Computed effective electron mass and density for crystals of space group P6_3/mmc

The table lists the effective electron mass and density of 9 crystals of space group P6_3/mmc, calculated with r2SCAN in the unnamed code.

| crystal | electron mass (mₑ) | density (g/cm³) |
|---|---|---|
| MgWN2 | 0.5 | 10.1 |
| BaPdO3 | 1.1 | 6.5 |
| SrNiO3 | 1.4 | 5.4 |
| ScAlO3 | 1.4 | 3.9 |
| ScInO3 | 0.4 | 5.4 |
| ScGaO3 | 0.4 | 4.9 |
| LiAlS2 | 0.5 | 2.1 |
| Zn2AlInO5 | 0.3 | 5.7 |
| YAlO3 | 0.4 | 4.6 |

The density of MgWN2, 10.1 g/cm³, is the highest in the table, and that of LiAlS2, 2.1 g/cm³, is the lowest. No evident pattern links the density to the effective electron mass among these crystals.